Calculated density of states near the Fermi level and degree of spin polarisation near the Fermi level for crystals of space group R-3m

For 11 crystals of space group R-3m I calculated the density of states near the Fermi level and degree of spin polarisation near the Fermi level with r2SCAN, using GPAW, and collected the results in the table below. The crystal structures were relaxed beforehand with PBEsol, not with the method used for these values.

```
crystal   DOS within 0.2 eV of the Fermi level (states/eV per atom)  degree of spin polarisation (%)
FeNi                                                            0.8                               67
MnZnTe2                                                         0.4                               13
ZnCrTe2                                                         0.4                               34
AlCo                                                            0.8                               62
CoPd                                                            1.0                               74
Ga2Fe4Co                                                        0.6                               39
Fe6Si                                                           0.6                               37
In2Fe4Co                                                        0.6                               40
Co5Cu3                                                          0.7                               59
LiVTe2                                                          0.8                               91
Al2Fe4Co                                                        0.6                               38
```

The highest degree of spin polarisation near the Fermi level in the table belongs to LiVTe2 (91 %). The lowest belongs to MnZnTe2 (13 %). There is a general tendency for the degree of spin polarisation near the Fermi level to be higher when the density of states near the Fermi level is higher, but it is a tendency, not a strict rule. Compare CoPd with LiVTe2. Although CoPd has the higher density of states near the Fermi level, 1.0 states/eV per atom against 0.8 states/eV per atom, its degree of spin polarisation near the Fermi level of 74 % is lower than that of LiVTe2, 91 %. The degree of spin polarisation near the Fermi level climbs step by step along Al2Fe4Co 38 %, Ga2Fe4Co 39 %, In2Fe4Co 40 %, where only one element changes down a single group.